**Computed density and lattice parameter c, crystals of space group P6_222**

Below are density and lattice parameter c for 6 crystals of space group P6_222. All values come from WC calculations run in SIESTA 5.4.2.

```
crystal	density (g/cm³)	c (Å)
TiO2	2.249	6.301
SiO2	2.410	5.562
GeO2	3.517	5.971
SnO2	3.690	6.655
MoSi2	6.287	6.592
WSi2	9.907	6.623
```

No crystal in the table exceeds the density of WSi2, 9.907 g/cm³, and none falls below that of TiO2, 2.249 g/cm³. Density and lattice parameter c mostly change together, with higher densities going along with larger lattice parameters c. SiO2 and TiO2 go against this. SiO2 has the higher density (2.410 g/cm³ against 2.249 g/cm³), yet its lattice parameter c, 5.562 Å, is smaller than that of TiO2, 6.301 Å.